Using UPET 0.3.1 with PET-OMAD-S, we obtained the substitution energy, distance to the site's neighbours and change in volume per atom of 14 point defects in crystals that contain zinc, listed in the table below.

```
crystal     crystal structure                                                               defect  substitution energy (eV)  mean distance to neighbours (Å)  change in volume (%)
ZnCdSe2                   R3m                                           In-doped, cell of 28 atoms                      0.58                             2.65                 2.464
ZnAl4Pd                  I222  In-doped, −1.2% biaxial strain in the (100) plane, cell of 24 atoms                      1.21                             2.74                 1.851
MgZn2Te3                 P3m1                                           Se-doped, cell of 24 atoms                     -0.32                             2.51                -1.773
NbZn3              Cu3Au type                                           Cd-doped, cell of 32 atoms                      0.65                             2.80                 1.350
Zn2Ni2SbAs               P4mm                                            P-doped, cell of 24 atoms                     -0.02                             2.35                 0.456
ZnCu2GeTe4                I-4                                           Ga-doped, cell of 32 atoms                      0.31                             2.66                 0.720
Cu2ZnSnSe4                I-4                                           Lu-doped, cell of 32 atoms                     -2.03                             2.64                 0.258
Zn2SeS                  P-4m2                                           Al-doped, cell of 32 atoms                     -0.03                             2.30                 0.455
LiZnN            half-Heusler                                           Cd-doped, cell of 48 atoms                      3.61                             2.27                 3.563
ZnHgS2                 P6_3mc                                           Se-doped, cell of 32 atoms                      0.13                             2.50                 0.906
ZnCdHg2Te4                I-4                                           Ga-doped, cell of 32 atoms                      0.27                             2.67                -0.714
ZnAg2SiO4                  Pc                                           Ga-doped, cell of 32 atoms                      4.27                             1.85                 1.081
LaZnAgAs2                P3m1                                           Au-doped, cell of 30 atoms                     -0.04                             2.63                 0.059
ZnCu                CsCl type                                           In-doped, cell of 32 atoms                      0.49                             2.62                 1.988
```

The table shows a tendency for the substitution energy to rise along with the change in volume per atom. Compare In-doped ZnCdSe2 and Ga-doped ZnAg2SiO4: the change in volume per atom is 2.464 % for In-doped ZnCdSe2 and 1.081 % for Ga-doped ZnAg2SiO4, while the substitution energy is 0.58 eV and 4.27 eV. Against the tendency, the substitution energy of In-doped ZnCdSe2 is lower. Another exception appears for Al-doped Zn2SeS and Ga-doped ZnCdHg2Te4. The change in volume per atom of Al-doped Zn2SeS is larger (0.455 % against -0.714 %), while its substitution energy of -0.03 eV is lower than the 0.27 eV of Ga-doped ZnCdHg2Te4. The substitution energy spans from -2.03 eV for Lu-doped Cu2ZnSnSe4 to 4.27 eV for Ga-doped ZnAg2SiO4. The 3 crystals that contain selenium have a mean substitution energy of -0.49 eV, the others one of 0.96 eV. Energies below refer to neutral defects, with atoms added or removed by exchange with the pure elements.